**A look at band gap and mean nearest-neighbour distance in crystals that contain potassium**

The following table brings together 10 crystals that contain potassium, with band gap and mean nearest-neighbour distance for each, as calculated with PBEsol in the program VASP 6.6.1.

```
crystal       structure  band gap (eV)  mean nearest-neighbour distance (Å)
K4SeS            P4/mmm            2.2                                3.220
Cs3KH4            Pm-3m            1.3                                3.074
KNa4LiSb2          R-3m            0.3                                3.021
KMnSb            P4/nmm            0.6                                2.957
KLaHf2Se6        P4/mmm            0.0                                2.762
RbK2Ti3P3Br6      P-62m            0.0                                2.622
KNaLa2Sn4O12     I4/mmm            1.5                                2.179
KLaAu4O8            I-4            1.5                                2.086
KInH2Se2             Pm            0.0                                2.003
KIO3               P6_3            4.4                                1.981
```

Knowing the mean nearest-neighbour distance of a crystal here says little about its band gap, as the two do not follow each other in any clear way. Close as KInH2Se2 and KIO3 are in mean nearest-neighbour distance (2.003 Å and 1.981 Å), they stand well apart in band gap: 0.0 eV for KInH2Se2, 4.4 eV for KIO3. The largest mean nearest-neighbour distance in the table belongs to K4SeS, at 3.220 Å, while KIO3 sits at the other end with 1.981 Å.